### Calculated maximum zone-centre phonon frequency without LO shift and formation energy for crystals of space group P2

9 crystals of space group P2. Columns: maximum zone-centre phonon frequency without LO shift and formation energy. Values calculated with MACE-MPA-0, run in MACE. The mean atomic mass needs no calculation and is given from the formula.

```
crystal      max. phonon at Γ, no LO shift (cm⁻¹)  formation energy (eV/atom)  mean atomic mass (u)
HfSiGeO6                                      997                       -2.72                  41.7
GaSiGeO6                                      982                       -1.95                  29.6
LuTa2AlO8                                     799                       -3.25                  57.7
LaScTa2O8                                     784                       -3.36                  56.1
HfSiGeS6                                      506                       -0.52                  52.4
HfSiGeSe6                                     395                       -0.36                  83.7
ZrTaSi4                                       366                       -0.48                  64.1
ZrHfMoSi6                                     352                       -0.44                  59.4
HfTi3Si6Ge2                                   337                       -0.47                  53.0
```

Crystals with a higher maximum zone-centre phonon frequency without LO shift mostly have a lower formation energy. Counterexample: maximum zone-centre phonon frequency without LO shift of HfSiGeO6 is higher than that of LaScTa2O8 (997 cm⁻¹, 784 cm⁻¹), yet the formation energy of HfSiGeO6 is higher (-2.72 eV/atom, -3.36 eV/atom). Range of maximum zone-centre phonon frequency without LO shift: from 337 cm⁻¹ for HfTi3Si6Ge2 to 997 cm⁻¹ for HfSiGeO6.